We calculate the maximum zone-centre phonon frequency without LO shift, minimum optical phonon frequency and mean nearest-neighbour distance of 11 crystals of two elements with PET-OMat-S in UPET and collect the values in the table below. The mean atomic mass is not a result of the calculations but follows from the formula.

```
crystal    structure  max. phonon at Γ, no LO shift (cm⁻¹)  min. optical phonon at Γ (cm⁻¹)  mean nearest-neighbour distance (Å)  mean atomic mass (u)
NbW6            C2/m                                 242.6                               98                                 2.75                 170.8
Si5Sn2           R3m                                 468.3                               38                                 2.44                  54.0
Sr3Ca     Cu3Au type                                 119.2                               77                                 4.18                  75.7
Li2Sc         I4/mmm                                 368.8                              232                                 2.89                  19.6
Ta5C3       P6_3/mcm                                 541.2                             -282                                 2.33                 117.6
Ni5Pd           C2/m                                 295.8                               97                                 2.48                  66.6
Si7Ge             Pm                                 496.3                               89                                 2.37                  33.7
CaRh2    cubic Laves                                 249.2                               73                                 2.83                  82.0
AlPd3     Cu3Au type                                 225.0                              113                                 2.76                  86.6
Fe7Co           Pmmm                                 256.4                               71                                 2.46                  56.2
CoCu            Amm2                                 266.6                               92                                 2.47                  61.2
```

Of all entries, Sr3Ca reaches the largest mean nearest-neighbour distance (4.18 Å), while Ta5C3 stays at the smallest (2.33 Å). A larger mean nearest-neighbour distance tends to go with a lower maximum zone-centre phonon frequency without LO shift. Li2Sc and NbW6 go against this tendency: Li2Sc has the larger mean nearest-neighbour distance (2.89 Å against 2.75 Å), yet its maximum zone-centre phonon frequency without LO shift is higher (368.8 cm⁻¹ against 242.6 cm⁻¹). Si5Sn2 and Ni5Pd match closely in mean nearest-neighbour distance, 2.44 Å against 2.48 Å, but not in maximum zone-centre phonon frequency without LO shift, 468.3 cm⁻¹ against 295.8 cm⁻¹. A negative entry in the phonon table marks an imaginary frequency. Such a mode shows that the structure is not stable in this form.